**Crystals of four elements: band gap, mean nearest-neighbour distance and maximum zone-centre phonon frequency without LO shift**

This table lists band gap, mean nearest-neighbour distance and maximum zone-centre phonon frequency without LO shift for 12 crystals of four elements, all calculated with r2SCAN+SOC in the unnamed code.

| crystal | structure | band gap (eV) | mean nearest-neighbour distance (Å) | max. phonon at Γ, no LO shift (cm⁻¹) |
|---|---|---|---|---|
| Cs2NaYBr6 | Fm-3m | 4.61 | 3.037 | 198.66 |
| Cs2YAgBr6 | Fm-3m | 3.83 | 3.030 | 192.98 |
| Cs2YInBr6 | Fm-3m | 3.13 | 3.100 | 185.08 |
| Cs2YCuBr6 | Fm-3m | 2.59 | 2.940 | 187.93 |
| K2TaNbO6 | P4/mmm | 1.98 | 2.160 | 826.59 |
| CsKPdBr4 | Pmmm | 1.46 | 2.776 | 243.76 |
| KAgPdBr4 | Pmmm | 0.96 | 2.679 | 253.62 |
| Al4SbAsP2 | R3m | 0.41 | 2.423 | 452.49 |
| CdHgTeS | P3m1 | 0.00 | 2.623 | 254.75 |
| Ga4SbAsP2 | R3m | 0.00 | 2.411 | 366.44 |
| In4SbAsP2 | R3m | 0.00 | 2.606 | 318.35 |
| GaInBiAs | R3m | 0.00 | 2.582 | 230.64 |

The highest maximum zone-centre phonon frequency without LO shift in the table belongs to K2TaNbO6, at 826.59 cm⁻¹, and the lowest to Cs2YInBr6, at 185.08 cm⁻¹. Maximum zone-centre phonon frequency without LO shift and mean nearest-neighbour distance mostly pull in opposite directions in this table. It doesn't hold for Cs2NaYBr6 compared with Cs2YCuBr6. Its maximum zone-centre phonon frequency without LO shift is higher (198.66 cm⁻¹ against 187.93 cm⁻¹), yet its mean nearest-neighbour distance, at 3.037 Å, is larger than that of Cs2YCuBr6, at 2.940 Å. Compare KAgPdBr4 with GaInBiAs as well: KAgPdBr4 has a higher maximum zone-centre phonon frequency without LO shift, 253.62 cm⁻¹ against 230.64 cm⁻¹, and still its mean nearest-neighbour distance of 2.679 Å is larger than the 2.582 Å we get for GaInBiAs. The 6 crystals that contain bromine have a mean maximum zone-centre phonon frequency without LO shift of 210.34 cm⁻¹, the rest 408.21 cm⁻¹. Here's a series where only one element changes down the group: Al4SbAsP2 452.49 cm⁻¹, Ga4SbAsP2 366.44 cm⁻¹, In4SbAsP2 318.35 cm⁻¹. Maximum zone-centre phonon frequency without LO shift goes down at each step.